For 6 films that contain tantalum, the table gives the work function and density of states near the Fermi level as calculated with PW91 in SIESTA. We use crystal structures that were previously relaxed with PBE.

| crystal | crystal structure | film | work function (eV) | DOS within 0.2 eV of the Fermi level (states/eV per atom) |
|---|---|---|---|---|
| TaN(10-10) | P-62m | 6.0 Å | 3.344 | 0.469 |
| TiTaSi2(100) | – | 7 Å, Ta at the surface | 3.810 | 0.680 |
| TaWSi4(100) | C2/m | 16.0 Å | 4.238 | 0.434 |
| Ta2NbRu3(110) | P4/mmm | 6.5 Å | 4.281 | 0.777 |
| TaMo4(010) | Fmmm | 6.8 Å | 4.443 | 0.968 |
| TaW2(001) | Fmmm | 6.8 Å | 4.558 | 0.919 |

Of all crystals listed, TaW2(001) shows the largest work function, at 4.558 eV, while TaN(10-10) shows the smallest, at 3.344 eV. Crystals with a larger work function tend to have a higher density of states near the Fermi level as well, although the trend is not strict. TaWSi4(100) departs from this trend: its work function is larger than that of TaN(10-10) (4.238 eV against 3.344 eV), yet its density of states near the Fermi level is lower (0.434 states/eV per atom against 0.469 states/eV per atom). Close agreement in work function, 4.238 eV for TaWSi4(100) and 4.281 eV for Ta2NbRu3(110), comes with a clear difference in density of states near the Fermi level, 0.434 states/eV per atom and 0.777 states/eV per atom.